### Table of band gap and electron affinity for films with (10-10) faces

Calculations with HSE06, performed in the unnamed code, yield the band gap and electron affinity of the 8 films with (10-10) faces listed below.

```json
[
  {"crystal": "Mg3N2(10-10)", "crystal structure": "P6_3/mmc", "film": "12.0 Å", "band gap (eV)": 1.26, "electron affinity (eV)": 2.6},
  {"crystal": "ZrGe2O6(10-10)", "crystal structure": "P-31m", "film": "12.7 Å", "band gap (eV)": 4.62, "electron affinity (eV)": 3.6},
  {"crystal": "K2Ge2Pb2O7(10-10)", "crystal structure": "P-3", "film": "10.0 Å", "band gap (eV)": 3.62, "electron affinity (eV)": 1.8},
  {"crystal": "SrNiO3(10-10)", "crystal structure": "P6_3mc", "film": "13.9 Å", "band gap (eV)": 3.15, "electron affinity (eV)": 2.3},
  {"crystal": "AlCuO2(10-10)", "crystal structure": "P6_3/mmc", "film": "9.9 Å", "band gap (eV)": 2.86, "electron affinity (eV)": 2.6},
  {"crystal": "In2S3(10-10)", "crystal structure": "R-3c", "film": "5.7 Å", "band gap (eV)": 2.97, "electron affinity (eV)": 4.3},
  {"crystal": "AlAgO2(10-10)", "crystal structure": "P6_3/mmc", "film": "10.0 Å", "band gap (eV)": 2.49, "electron affinity (eV)": 3.4},
  {"crystal": "CsIBr2(10-10)", "crystal structure": "R-3m", "film": "7.4 Å", "band gap (eV)": 2.96, "electron affinity (eV)": 3.7}
]
```

Of all crystals listed, In2S3(10-10) has the largest electron affinity (4.3 eV) and K2Ge2Pb2O7(10-10) the smallest (1.8 eV). The electron affinity gives no reliable indication of the band gap in this set. Averaged over the 5 crystals that contain oxygen, the electron affinity is 2.7 eV, compared with 3.5 eV for the others.